**Crystals of space group P-31m, elastic constant C33, longitudinal speed of sound and Poisson's ratio**

The data set covers 6 crystals of space group P-31m. For each of them the table gives the elastic constant C33, longitudinal speed of sound and Poisson's ratio, calculated with PBEsol in GPAW.

```
crystal   C33 (GPa)  longitudinal speed of sound (km/s)  Poisson's ratio
MgSn2Br6         44                                 3.3            0.353
SrPt2O6          93                                 4.4            0.330
SrPd2O6          97                                 5.1            0.349
HgAs2O6         156                                 5.3            0.361
PbAs2O6         147                                 5.5            0.299
SrNi2O6         131                                 6.0            0.342
```

I find the highest elastic constant C33 for HgAs2O6 (156 GPa) and the lowest elastic constant C33 for MgSn2Br6 (44 GPa). Most crystals with a higher elastic constant C33 also come out with a higher longitudinal speed of sound. Against this tendency, the longitudinal speed of sound of HgAs2O6 (5.3 km/s) is lower than that of SrNi2O6 (6.0 km/s), although HgAs2O6 has a higher elastic constant C33 (156 GPa against 131 GPa). The elastic constant C33 falls at each step along SrNi2O6 131 GPa, SrPd2O6 97 GPa, SrPt2O6 93 GPa, where one element moves down its group.